### Comparison of crystals of space group P-6 that contain nitrogen by mean nearest-neighbour distance and density

All values below come from PBEsol calculations in Quantum ESPRESSO and give the mean nearest-neighbour distance and density of 15 crystals of space group P-6 that contain nitrogen.

| crystal | mean nearest-neighbour distance (Å) | density (g/cm³) |
|---|---|---|
| NbVN2 | 1.965 | 6.93 |
| TaNb2V3N6 | 1.968 | 8.11 |
| ZrCrN2 | 1.994 | 6.74 |
| TiMoN2 | 2.005 | 7.00 |
| NbRuN2 | 2.012 | 8.55 |
| TaRuN2 | 2.018 | 11.82 |
| TiNbN2 | 2.028 | 6.47 |
| NbMoN2 | 2.041 | 8.27 |
| Ta2Nb2RuMoN6 | 2.051 | 10.38 |
| TiTaN2 | 2.052 | 9.99 |
| TaMoN2 | 2.053 | 11.57 |
| Ta2MoN3 | 2.060 | 12.56 |
| Ta5VN6 | 2.062 | 13.23 |
| ZrTa2Nb2MoN6 | 2.071 | 9.99 |
| TaNbN2 | 2.074 | 11.16 |

Across the table, mean nearest-neighbour distances and densities mostly rise together. Exceptions exist, among them ZrTa2Nb2MoN6 and TaRuN2. The mean nearest-neighbour distance of ZrTa2Nb2MoN6 is larger (2.071 Å versus 2.018 Å), while its density is lower (9.99 g/cm³ versus 11.82 g/cm³). Another case: TiNbN2 shows a larger mean nearest-neighbour distance than TaNb2V3N6 does (2.028 Å and 1.968 Å), and still its density, at 6.47 g/cm³, is lower than the 8.11 g/cm³ of TaNb2V3N6. The largest mean nearest-neighbour distance belongs to TaNbN2 (2.074 Å), the smallest to NbVN2 (1.965 Å).